**Crystals of space group P4/mmm: elastic constant C11, density, Young's modulus and elastic constant C13**

Calculated values of elastic constant C11, density, Young's modulus and elastic constant C13 for 6 crystals of space group P4/mmm follow. Method: PBEsol. Program: Quantum ESPRESSO.

```
crystal  C11 (GPa)  density (g/cm³)  Young's modulus (GPa)  C13 (GPa)
Sr2SbF        82.3            4.596                     70      14.23
YScAs2       155.2            5.377                    136      26.72
KCu4S3        99.0            4.866                     58      43.50
Zr2PC        331.2            6.070                    294      56.92
TiNbN2       532.7            7.044                    442     135.87
NbAlRu2      396.6            9.311                    306     154.83
```

Of all entries, NbAlRu2 shows the highest density (9.311 g/cm³) and Sr2SbF the lowest density (4.596 g/cm³). A higher density mostly goes with a higher elastic constant C11 in this table. NbAlRu2 has a higher density than TiNbN2 (9.311 g/cm³ against 7.044 g/cm³). Its elastic constant C11 is nevertheless lower: 396.6 GPa against 532.7 GPa.